This table gives calculated values of the defect formation energy, density of states near the Fermi level and maximum shift of a host atom for 19 point defects in crystals that contain tungsten. All values come from PBEsol calculations run in the unnamed code.

```json
[
  {"crystal": "Ta3WMo2", "crystal structure": "Amm2", "defect": "Ta-on-Mo antisite (8-fold site), cell of 24 atoms", "defect formation energy (eV)": 0.18, "DOS within 0.4 eV of the Fermi level (states/eV per atom)": 0.7, "max. shift of a host atom (Å)": 0.043},
  {"crystal": "Ti3W3Sb2", "crystal structure": "R32", "defect": "Ti-on-Sb antisite, cell of 32 atoms", "defect formation energy (eV)": 0.68, "DOS within 0.4 eV of the Fermi level (states/eV per atom)": 0.7, "max. shift of a host atom (Å)": 0.063},
  {"crystal": "TaW5Mo2", "crystal structure": "Pm", "defect": "W vacancy (next to 1 Mo, 1 Ta and 6 W), cell of 31 atoms", "defect formation energy (eV)": 3.99, "DOS within 0.4 eV of the Fermi level (states/eV per atom)": 0.5, "max. shift of a host atom (Å)": 0.089},
  {"crystal": "W7Mo", "crystal structure": "C2/m", "defect": "H interstitial, cell of 33 atoms", "defect formation energy (eV)": 0.68, "DOS within 0.4 eV of the Fermi level (states/eV per atom)": 0.5, "max. shift of a host atom (Å)": 0.070},
  {"crystal": "WMoN2", "crystal structure": "Pmm2", "defect": "Mo vacancy (site 1 of 2), cell of 31 atoms", "defect formation energy (eV)": -0.50, "DOS within 0.4 eV of the Fermi level (states/eV per atom)": 0.5, "max. shift of a host atom (Å)": 0.079},
  {"crystal": "Ta2WMoP4", "crystal structure": "Amm2", "defect": "P vacancy (next to 1 Mo, 4 Ta and 1 W), cell of 23 atoms", "defect formation energy (eV)": 3.94, "DOS within 0.4 eV of the Fermi level (states/eV per atom)": 0.4, "max. shift of a host atom (Å)": 0.068},
  {"crystal": "NbWSe2S2", "crystal structure": "–", "defect": "Se vacancy (next to 2 Nb and 1 W), sheet, cell of 35 atoms", "defect formation energy (eV)": 2.48, "DOS within 0.4 eV of the Fermi level (states/eV per atom)": 0.4, "max. shift of a host atom (Å)": 0.292},
  {"crystal": "WP2", "crystal structure": "C2/m", "defect": "P vacancy (8-fold site), cell of 35 atoms", "defect formation energy (eV)": 2.52, "DOS within 0.4 eV of the Fermi level (states/eV per atom)": 0.4, "max. shift of a host atom (Å)": 0.130},
  {"crystal": "TaWMoP3", "crystal structure": "P3m1", "defect": "Ta-on-Mo antisite, cell of 24 atoms", "defect formation energy (eV)": -0.54, "DOS within 0.4 eV of the Fermi level (states/eV per atom)": 0.4, "max. shift of a host atom (Å)": 0.025},
  {"crystal": "WSiC2", "crystal structure": "P6_3mc", "defect": "Si vacancy, cell of 31 atoms", "defect formation energy (eV)": 4.33, "DOS within 0.4 eV of the Fermi level (states/eV per atom)": 0.4, "max. shift of a host atom (Å)": 0.337},
  {"crystal": "HfNbW2O8", "crystal structure": "P2/m", "defect": "O vacancy (next to 2 Nb and 1 W), cell of 23 atoms", "defect formation energy (eV)": 5.80, "DOS within 0.4 eV of the Fermi level (states/eV per atom)": 0.4, "max. shift of a host atom (Å)": 0.510},
  {"crystal": "TiNbAl12W2", "crystal structure": "I4/mmm", "defect": "Al vacancy (next to 8 Al, 1 Nb, 1 Ti and 2 W), cell of 31 atoms", "defect formation energy (eV)": 1.89, "DOS within 0.4 eV of the Fermi level (states/eV per atom)": 0.3, "max. shift of a host atom (Å)": 0.145},
  {"crystal": "Al10WMo", "crystal structure": "P312", "defect": "Al vacancy (site 4 of 5), cell of 35 atoms", "defect formation energy (eV)": 2.04, "DOS within 0.4 eV of the Fermi level (states/eV per atom)": 0.3, "max. shift of a host atom (Å)": 0.128},
  {"crystal": "Nb2W2CN3", "crystal structure": "Pm", "defect": "H interstitial, cell of 25 atoms", "defect formation energy (eV)": 1.23, "DOS within 0.4 eV of the Fermi level (states/eV per atom)": 0.3, "max. shift of a host atom (Å)": 0.054},
  {"crystal": "Zr3WMo2N6", "crystal structure": "R3", "defect": "W-on-Mo antisite (site 2 of 2), cell of 36 atoms", "defect formation energy (eV)": 0.47, "DOS within 0.4 eV of the Fermi level (states/eV per atom)": 0.3, "max. shift of a host atom (Å)": 0.024},
  {"crystal": "Nb2WSi3C6", "crystal structure": "P3m1", "defect": "Nb-on-W antisite, cell of 48 atoms", "defect formation energy (eV)": -1.00, "DOS within 0.4 eV of the Fermi level (states/eV per atom)": 0.3, "max. shift of a host atom (Å)": 0.076},
  {"crystal": "TaWSi4", "crystal structure": "Cmmm", "defect": "Ta-on-W antisite, cell of 36 atoms", "defect formation energy (eV)": -0.23, "DOS within 0.4 eV of the Fermi level (states/eV per atom)": 0.2, "max. shift of a host atom (Å)": 0.021},
  {"crystal": "WB4", "crystal structure": "Immm", "defect": "B vacancy, +1.5% biaxial strain in the (001) plane, cell of 39 atoms", "defect formation energy (eV)": 2.33, "DOS within 0.4 eV of the Fermi level (states/eV per atom)": 0.2, "max. shift of a host atom (Å)": 0.206},
  {"crystal": "NbWCN", "crystal structure": "Pmm2", "defect": "C-on-N antisite, cell of 32 atoms", "defect formation energy (eV)": 1.36, "DOS within 0.4 eV of the Fermi level (states/eV per atom)": 0.2, "max. shift of a host atom (Å)": 0.008}
]
```

Of all crystals in the table, the O vacancy in HfNbW2O8 has the largest maximum shift of a host atom (0.510 Å), and the C-on-N antisite in NbWCN has the smallest maximum shift of a host atom (0.008 Å). In most cases, the crystals whose maximum shift of a host atom is larger are also those whose defect formation energy is higher. Not every pair fits. Take the Nb-on-W antisite in Nb2WSi3C6 (maximum shift of a host atom 0.076 Å, defect formation energy −1.00 eV) and the C-on-N antisite in NbWCN (maximum shift of a host atom 0.008 Å, defect formation energy 1.36 eV): the Nb-on-W antisite in Nb2WSi3C6 has the larger maximum shift of a host atom, yet its defect formation energy is lower. A further exception appears when the Mo vacancy in WMoN2 is compared with the H interstitial in Nb2W2CN3. The maximum shift of a host atom of the Mo vacancy in WMoN2 is larger, at 0.079 Å versus 0.054 Å, while the defect formation energy of the Mo vacancy in WMoN2 is lower, at −0.50 eV versus 1.23 eV.